Calculations with Stillinger-Weber in LAMMPS provided the longitudinal speed of sound and volume per atom of the 9 crystals that contain selenium collected in the following table. The mean atomic mass follows from the formula of each compound and is included for reference, not as a calculated result.

| crystal | longitudinal speed of sound (km/s) | mean atomic mass (u) | volume per atom (Å³) |
|---|---|---|---|
| ZnCd3Te2SeS (Pm) | 3.923 | 96 | 28.514 |
| Cd5HgSe6 (P31m) | 3.859 | 103 | 27.755 |
| Hg7Se6S (Imm2) | 3.120 | 136 | 27.690 |
| CdSe (zinc blende) | 4.072 | 96 | 27.681 |
| CdHg2Se2S (Cmc2_1) | 3.507 | 117 | 26.970 |
| Hg2SeS (Cc) | 3.312 | 128 | 26.577 |
| Hg2SeS (P6_3mc) | 3.313 | 128 | 26.575 |
| Zn3Hg2Se5 (Imm2) | 3.691 | 99 | 24.787 |
| Zn2HgSeS2 (Cm) | 4.416 | 79 | 22.614 |

As a rule, though with some deviations, the crystals whose mean atomic mass is higher are those whose longitudinal speed of sound is lower. One deviation concerns Cd5HgSe6 and Zn3Hg2Se5. The mean atomic mass is higher for Cd5HgSe6, at 103 u against 99 u, but the longitudinal speed of sound of Cd5HgSe6, 3.859 km/s, is higher than that of Zn3Hg2Se5, 3.691 km/s. Among the crystals in the table, 3 contain zinc. Their mean longitudinal speed of sound is 4.010 km/s, compared with 3.530 km/s for the remainder. Whether each of these crystals can be made is not settled by calculations of this type, and some have so far been described only on paper.